## A table of distance to the site's neighbours and change in volume per atom for point defects in crystals that contain antimony

For this table we took 11 point defects in crystals that contain antimony and ran r2SCAN calculations in VASP to get their distance to the site's neighbours and change in volume per atom.

```
crystal,crystal structure,defect,mean distance to neighbours (Å),change in volume (%)
In2SbAs,P-4m2,6.25% Zn,2.57,-1.8
Cu2Sb,P4/nmm,25% Sn,2.75,-0.8
GaIn2Sb2As,P3m1,"Se-doped, cell of 24 atoms",2.73,-0.5
AlSb,wurtzite,"Zn-doped, cell of 36 atoms",2.64,-0.4
RuSb2,Pnnm,25% Sn,2.90,0.7
AlGaIn2Sb4,Cm,"Ge-doped, cell of 32 atoms",2.74,0.9
AlGa3SbAs3,Pm,"Ge-doped, cell of 32 atoms",2.55,1.0
GeSnSb2,I-42d,25% Bi,3.15,1.4
GaSb,wurtzite,25% Ge,2.68,2.3
BSb,zinc blende,"Si-doped, cell of 32 atoms",2.53,2.7
Ga2In5Sb7,R3m,14.3% Te,2.94,2.7
```

The largest distance to the site's neighbours in the table belonged to GeSnSb2 with 25% Bi (3.15 Å), and the smallest distance to the site's neighbours belonged to Si-doped BSb (2.53 Å). Put side by side, change in volume per atom and distance to the site's neighbours showed no clear relation for these crystals.